### Substitution energy and change in volume per atom for a set of point defects in crystals that contain zirconium

For 8 point defects in crystals that contain zirconium, the table gives substitution energy and change in volume per atom. The values come from PET-OMat-S calculations run in UPET.

```
crystal     crystal structure                      defect  substitution energy (eV)  change in volume (%)
Zr2HfCN2                 P3m1  Pb-doped, cell of 24 atoms                     6.454                  3.59
ZrN                 rock salt   P-doped, cell of 32 atoms                     2.931                  3.37
Zr2InN               P6_3/mmc   P-doped, cell of 32 atoms                     1.660                  2.99
ZrHfN2                    P-1  Pb-doped, cell of 32 atoms                     6.458                  2.74
ZrSiS                  P4/nmm  As-doped, cell of 24 atoms                     0.079                  0.59
ZrSi2Ge3N8               Imm2  Ga-doped, cell of 28 atoms                     0.694                  0.50
ZrHfC2                 P4/mmm  Ti-doped, cell of 32 atoms                     0.452                 -1.27
Zr2V3Fe                  R-3m  Mo-doped, cell of 24 atoms                     0.304                 -1.75
```

On the whole, change in volume per atom follows substitution energy: where the substitution energy is higher, the change in volume per atom tends to be larger. Pb-doped ZrHfN2 and P-doped ZrN go against this: Pb-doped ZrHfN2 has the higher substitution energy of the two (6.458 eV against 2.931 eV), yet its change in volume per atom is smaller, 2.74 % against 3.37 %. At the top of the range in change in volume per atom stands Pb-doped Zr2HfCN2 with 3.59 %. At the bottom stands Mo-doped Zr2V3Fe with -1.75 %.

Defect energies here are for neutral defects, with atoms exchanged with the pure elements.